Band gap and density of crystals of space group R3m

The table lists the band gap and density of 9 crystals of space group R3m. All values were calculated with PBEsol in VASP 6.6.1.

```
crystal    band gap (eV)  density (g/cm³)
Ta2NbCo9           0.000            11.84
Cu3Ag3Sn2          0.000             9.59
Mn2NiCu            0.000             9.10
CdCoTe2            0.000             6.41
Al3In2Sb5          0.562             4.87
Sc2SeC             0.661             3.64
Ga6InN7            0.698             6.28
Mg4CdTe5           1.638             4.19
NaNO3              2.548             2.33
```

The density and the band gap tend to move in opposite directions. A higher density mostly goes with a smaller band gap. Ga6InN7 is an exception. Its density is higher than that of Al3In2Sb5 (6.28 g/cm³ against 4.87 g/cm³). But its band gap is larger: 0.698 eV against 0.562 eV.

Band gaps from PBEsol are usually smaller than measured ones.